Crystals of space group R3, with computed minimum direct gaps

For 20 crystals of space group R3, the minimum direct gaps were calculated with TPSS, using VASP 6.6.1, and the results are collected in the following table. The calculations were performed on structures previously relaxed with PBEsol. Unlike the other columns, the mean atomic mass is obtained from the formula alone and was not calculated.

```
crystal,mean atomic mass (u),minimum direct gap (eV)
HfFe2PbO6,59.34,1.058
Si3Pb3N8,58.42,0.438
Fe2SnPbO6,53.36,0.688
HfZn2GeO6,47.79,3.085
TiFe2PbO6,46.28,0.933
MgCdGeSnO6,42.40,2.212
Na2TaNbO6,41.58,2.738
Li2NbBiO6,41.18,0.168
Fe3RuC4,39.58,0.511
BaTiFe2O6,39.29,0.918
Sc2AlGaS6,37.90,2.026
MgZnGeSnO6,37.70,2.594
SrTiFe2O6,34.32,0.924
Li2TaVO6,34.18,2.591
AlGa3O6,33.21,3.640
Si3Ge3N8,29.59,3.110
Al3InO6,29.18,3.893
LiNb2HO6,28.98,3.282
ScAlO3,23.99,4.715
ScAl3O6,22.19,5.429
```

As a rule, though not without exceptions, the mean atomic mass is lower for those crystals whose minimum direct gap is larger. If HfZn2GeO6 is compared with SrTiFe2O6, the tendency is seen to be reversed. The minimum direct gap of HfZn2GeO6 (3.085 eV) is larger than that of SrTiFe2O6 (0.924 eV), whereas its mean atomic mass (47.79 u) is higher than that of SrTiFe2O6 (34.32 u). A similar minimum direct gap does not guarantee a similar mean atomic mass. For HfZn2GeO6 and Si3Ge3N8, the minimum direct gap is 3.085 eV and 3.110 eV, but the mean atomic mass is 47.79 u and 29.59 u.